This table lists the densities of states near the Fermi level of 8 crystals of space group Cmmm that contain silicon, which I calculated with PBE in CP2K. The structures used here had already been relaxed with PBEsol. The mean atomic mass follows from the chemical formula alone, so it is not a computed result.

```
crystal       mean atomic mass (u)  DOS within 0.2 eV of the Fermi level (states/eV per atom)
TiVSi2                        38.7                                                      0.623
Mo2Si2CN                      45.7                                                      0.550
VWSi4                         57.9                                                      0.322
HfTi2Si3                      59.7                                                      0.518
ZrHfCo4Si4                    61.8                                                      0.496
NbWSi4                        64.8                                                      0.253
TaWSi4                        79.5                                                      0.228
Pd2Pt3Si3Ge2                 102.8                                                      0.359
```

The density of states near the Fermi level is highest for TiVSi2, at 0.623 states/eV per atom, and lowest for TaWSi4, at 0.228 states/eV per atom. Crystals with a higher mean atomic mass mostly have a lower density of states near the Fermi level. Against this tendency, the density of states near the Fermi level of ZrHfCo4Si4 (0.496 states/eV per atom) is higher than that of VWSi4 (0.322 states/eV per atom), although ZrHfCo4Si4 has a higher mean atomic mass (61.8 u against 57.9 u).